The table below lists the ionisation energy, minimum direct gap and electron affinity of 6 films that contain selenium, as calculated with rev-vdW-DF2 in VASP. The crystal structures had been relaxed with r2SCAN before these calculations.

| crystal | crystal structure | film | ionisation energy (eV) | minimum direct gap (eV) | electron affinity (eV) |
|---|---|---|---|---|---|
| Pb3TeSe2(010) | C2/c | 13.2 Å | 4.899 | 0.7 | 4.21 |
| Ge6TeSe5(010) | Cm | 17.8 Å | 5.015 | 0.7 | 4.39 |
| Ca2TeSe(11-20) | R3m | 9.5 Å | 5.314 | 2.3 | 3.09 |
| CdPbSe2(10-10) | P6_3mc | 11.0 Å | 5.494 | 1.3 | 4.21 |
| InAgSe2(110) | I-42d | 6.4 Å | 5.824 | 1.3 | 4.51 |
| ZnCdSe2(11-20) | P3m1 | 4.1 Å | 6.134 | 2.3 | 3.87 |

For most entries, a larger minimum direct gap is accompanied by a smaller electron affinity. This does not hold for InAgSe2(110) and Pb3TeSe2(010). The minimum direct gap of InAgSe2(110) is larger (1.3 eV against 0.7 eV), but its electron affinity is larger (4.51 eV against 4.21 eV).